**On the ionisation energy, electron affinity and band gap of films that contain sulfur**

The table that follows gives calculated values of ionisation energy, electron affinity and band gap for 9 films that contain sulfur. All calculations were run in VASP with HSE06. Geometries were taken from an earlier relaxation with PBE.

```
crystal          crystal structure    film  ionisation energy (eV)  electron affinity (eV)  band gap (eV)
Li2S(110)             antifluorite  10.1 Å                     6.2                   1.718          4.440
HgS(10-10)                  P6_3mc  11.0 Å                     6.1                   4.892          1.174
CuSbS2(010)                   Pnma   9.6 Å                     5.7                   4.259          1.475
Cd3TeSeS(11-20)               P3m1   4.4 Å                     6.3                   3.438          2.831
Ba2S3(110)                  I4_1md   6.5 Å                     4.6                   1.877          2.703
Sn2SeS(11-20)                 R-3m   8.4 Å                     5.0                   3.556          1.459
CdSO4(100)                  Pmn2_1   9.9 Å                     8.9                   4.290          4.621
Hg2SeS(10-10)               P6_3mc   7.5 Å                     6.0                   4.876          1.115
ZnS(11-20)                     R3m   7.7 Å                     6.9                   3.143          3.764
```

The largest band gap in the table, 4.621 eV, belongs to CdSO4(100), whereas Hg2SeS(10-10) has the smallest, 1.115 eV. Broadly speaking, band gap and ionisation energy move together: the crystals whose band gap is larger mostly show a higher ionisation energy. A comparison of Ba2S3(110) with HgS(10-10) runs the other way. With 2.703 eV against 1.174 eV, the band gap of Ba2S3(110) is larger, while its ionisation energy, 4.6 eV against 6.1 eV, is lower. Of the crystals listed, 3 contain selenium. Their mean band gap is 1.802 eV, against 3.030 eV for the remainder.